# Calculated elastic constant C12, electron mean free path at 300 K, Poisson's ratio and Young's modulus for crystals of space group P3m1

The table holds the elastic constant C12, electron mean free path at 300 K, Poisson's ratio and Young's modulus of 11 crystals of space group P3m1. All values are my own calculations with PBEsol, run in the unnamed plane-wave code.

| crystal | C12 (GPa) | electron mean free path at 300 K (nm) | Poisson's ratio | Young's modulus (GPa) |
|---|---|---|---|---|
| AgPdSnSb | 86.49 | 8.9 | 0.3665 | 72 |
| InNiAuSn | 92.58 | 11.9 | 0.3520 | 97 |
| Al2CuRh | 93.54 | 9.1 | 0.3339 | 136 |
| TaVMoP3 | 109.12 | 8.7 | 0.2370 | 335 |
| Al3NiCuRu | 124.29 | 7.5 | 0.3647 | 140 |
| Zr2Ta2CN | 128.92 | 3.1 | 0.3545 | 177 |
| Hf2TiCN2 | 131.62 | 6.0 | 0.2202 | 444 |
| HfTiWC3 | 141.30 | 3.5 | 0.2146 | 512 |
| Ta2Nb2CN | 152.57 | 6.7 | 0.2909 | 327 |
| ZrHf2TaN4 | 156.86 | 6.0 | 0.2562 | 429 |
| Nb4MoCN4 | 205.95 | 7.3 | 0.2368 | 528 |

Of all entries, InNiAuSn comes out with the longest electron mean free path at 300 K (11.9 nm), while Zr2Ta2CN has the shortest (3.1 nm). Where the elastic constant C12 is higher, the electron mean free path at 300 K tends to be shorter, with some exceptions.

Nb4MoCN4 does not fit this: its elastic constant C12 is higher than that of Zr2Ta2CN (205.95 GPa against 128.92 GPa), yet its electron mean free path at 300 K is longer (7.3 nm against 3.1 nm). I get a mean electron mean free path at 300 K of 5.3 nm for the 5 crystals that contain carbon and 8.7 nm for the remaining ones. I cannot tell from these calculations whether every one of these crystals can be made. Some are known only on paper.